Results for crystals of space group P-4m2: density and lattice parameter a

We calculated the density and lattice parameter a of 8 crystals of space group P-4m2 with SG4, using VASP 6.6.1, and collect the values below. The mean atomic mass column is computed from the chemical formula alone.

```
crystal        mean atomic mass (u)  density (g/cm³)  a (Å)
Ga3CuP2S2                      49.8            4.333   3.78
B2AsN                          27.6            4.901   2.96
Ga3CuP2Se2                     61.6            4.944   3.87
Ga3CuP2Te2                     73.7            5.297   4.01
In2SbAs                       106.6            5.660   4.46
In3AgSe2N2                     79.8            6.448   3.79
Ti2Al2Cu2PdPt                  72.3            8.520   4.29
Ti2Al2Cu2PtRh                  71.8            8.589   4.28
```

The lattice parameter a is largest for In2SbAs at 4.46 Å and smallest for B2AsN at 2.96 Å. The density and the lattice parameter a tend to move together. Where the density is higher, the lattice parameter a is mostly larger too.

An exception appears between In3AgSe2N2 (density 6.448 g/cm³, lattice parameter a 3.79 Å) and Ga3CuP2Te2 (density 5.297 g/cm³, lattice parameter a 4.01 Å). The density is higher for In3AgSe2N2, but its lattice parameter a is smaller. With densities of 4.901 g/cm³ and 4.944 g/cm³, B2AsN and Ga3CuP2Se2 are close in density. Their lattice parameters a differ clearly, at 2.96 Å and 3.87 Å. It remains open from these calculations whether all of the crystals can be made, since some exist only on paper.